# Crystals that contain titanium and their calculated minimum direct gap and mean nearest-neighbour distance

We calculated the minimum direct gap and mean nearest-neighbour distance of 15 crystals that contain titanium with MS2 as implemented in GPAW, and the table that follows reports the values obtained. The column giving the mean atomic mass is determined by the formula of each crystal rather than by the calculations.

| crystal | structure | minimum direct gap (eV) | mean atomic mass (u) | mean nearest-neighbour distance (Å) |
|---|---|---|---|---|
| TiGaAu | half-Heusler | 1.0 | 104.85 | 2.611 |
| SrTiO3 | cubic perovskite | 2.6 | 36.70 | 2.120 |
| TiO2 | P4_2/nmc | 2.9 | 26.62 | 1.900 |
| TiSiO4 | F-43m | 4.7 | 23.32 | 1.659 |
| TiGe | zinc blende | 0.2 | 60.25 | 2.508 |
| CaTiSO2 | P4/mmm | 1.6 | 30.40 | 2.204 |
| BaTiO3 | Amm2 | 2.7 | 46.64 | 2.092 |
| TiGeO4 | P-4m2 | 2.3 | 30.75 | 1.858 |
| TiC | zinc blende | 0.6 | 29.94 | 2.043 |
| TiMnIrGe | F-43m | 1.1 | 91.91 | 2.582 |
| TiPdGe | half-Heusler | 1.6 | 75.64 | 2.553 |
| PbTiO3 | cubic perovskite | 1.9 | 60.61 | 2.130 |
| TiPbSO2 | P4/mmm | 0.4 | 63.83 | 2.233 |
| TiO2 | P3_221 | 4.0 | 26.62 | 1.817 |
| CaTiO3 | cubic perovskite | 2.8 | 27.19 | 2.092 |

Within the table, TiSiO4 has the largest minimum direct gap, at 4.7 eV, while TiGe has the smallest, at 0.2 eV. Crystals with a larger minimum direct gap tend to have a smaller mean nearest-neighbour distance, although the trend is not strict. Not all crystals follow the trend, as PbTiO3 and TiC show. The minimum direct gap is larger for PbTiO3 (1.9 eV versus 0.6 eV), but the mean nearest-neighbour distance of PbTiO3, 2.130 Å, is larger than that of TiC, 2.043 Å. If only the 10 crystals that contain oxygen are considered, the average minimum direct gap is 2.6 eV, whereas the other crystals give an average of 0.9 eV.